Films that contain selenium, electron affinity, ionisation energy and minimum direct gap

The table below holds the electron affinity, ionisation energy and minimum direct gap for 7 films that contain selenium. All values are computed with RPBE in GPAW 26.7.0. All structures come from an earlier relaxation with r2SCAN, and I used them as they were.

```
crystal,crystal structure,film,electron affinity (eV),ionisation energy (eV),minimum direct gap (eV)
HfTiSe4(010),P2_1/m,7.7 Å,5.02,5.8,0.923
HfSe2(001),P2_1/c,13.2 Å,4.23,5.2,1.100
Hg2TeSe(11-20),R3m,9.1 Å,4.17,5.0,0.787
ZnHgSe2(11-20),P3m1,6.2 Å,3.98,5.6,1.602
PbSe(110),rock salt,13.2 Å,3.51,4.5,0.993
SnPb2Se3(100),Immm,4.3 Å,3.00,4.4,1.589
Li2Se(110),antifluorite,17.0 Å,1.51,4.9,3.438
```

The minimum direct gap and the electron affinity tend to run against each other: where the minimum direct gap is larger, the electron affinity is mostly smaller. Compare HfTiSe4(010) with Hg2TeSe(11-20). With 0.923 eV against 0.787 eV, HfTiSe4(010) has a larger minimum direct gap, yet its electron affinity of 5.02 eV is larger than the 4.17 eV of Hg2TeSe(11-20). I find the largest minimum direct gap for Li2Se(110) (3.438 eV) and the smallest minimum direct gap for Hg2TeSe(11-20) (0.787 eV).